Crystals of space group I-4m2: mean nearest-neighbour distance, bulk modulus, band gap and Poisson's ratio

This covers 16 crystals of space group I-4m2. For each one the table gives mean nearest-neighbour distance, bulk modulus, band gap and Poisson's ratio, calculated with r2SCAN in VASP 6.6.1.

| crystal | mean nearest-neighbour distance (Å) | bulk modulus (GPa) | band gap (eV) | Poisson's ratio |
|---|---|---|---|---|
| In3SbAs2 | 2.69 | 52.0 | 0.00 | 0.290 |
| Ga3As2N | 2.25 | 93.4 | 0.00 | 0.263 |
| In2BAsP2 | 2.35 | 81.1 | 0.24 | 0.293 |
| AlIn4Sb5 | 2.79 | 46.0 | 0.36 | 0.275 |
| In3As2P | 2.61 | 61.1 | 0.37 | 0.284 |
| AlIn4As5 | 2.59 | 61.1 | 0.48 | 0.280 |
| Si2Ge | 2.38 | 88.4 | 0.74 | 0.199 |
| Al2GaSb3 | 2.67 | 55.2 | 1.04 | 0.250 |
| Al3P2N | 2.16 | 114.8 | 1.25 | 0.266 |
| Al4GaAs3N2 | 2.21 | 108.2 | 1.36 | 0.267 |
| AlIn4P5 | 2.50 | 72.3 | 1.45 | 0.279 |
| Ga3AsP2 | 2.38 | 83.6 | 1.75 | 0.245 |
| AlGa2P3 | 2.36 | 88.2 | 1.91 | 0.244 |
| Mg4CdSe3S2 | 2.51 | 54.6 | 2.65 | 0.349 |
| LaNbSi2O8 | 1.74 | 188.5 | 2.66 | 0.336 |
| Zr2SiGeO8 | 1.76 | 219.1 | 5.22 | 0.305 |

If you sort by bulk modulus, the mean nearest-neighbour distance mostly drops as you go. A higher bulk modulus tends to mean a smaller mean nearest-neighbour distance. The trend breaks for Si2Ge and In2BAsP2. Their bulk moduli are 88.4 GPa and 81.1 GPa, their mean nearest-neighbour distances 2.38 Å and 2.35 Å. So Si2Ge has the higher bulk modulus but a larger mean nearest-neighbour distance. In3As2P and Mg4CdSe3S2 are another exception. In3As2P has the higher bulk modulus, 61.1 GPa against 54.6 GPa. Still, its mean nearest-neighbour distance is larger, 2.61 Å against 2.51 Å. For bulk modulus, Zr2SiGeO8 is at the top with 219.1 GPa. AlIn4Sb5 is at the bottom with 46.0 GPa. In AlIn4P5 72.3 GPa, AlIn4As5 61.1 GPa, AlIn4Sb5 46.0 GPa, one element is replaced by the next one down its group. Each step lowers the bulk modulus. Of these crystals, 3 contain silicon. Their mean bulk modulus is 165.3 GPa, against 74.7 GPa for the rest.

Not all of these crystals may be possible to make. The calculations do not show that, and some exist only on paper.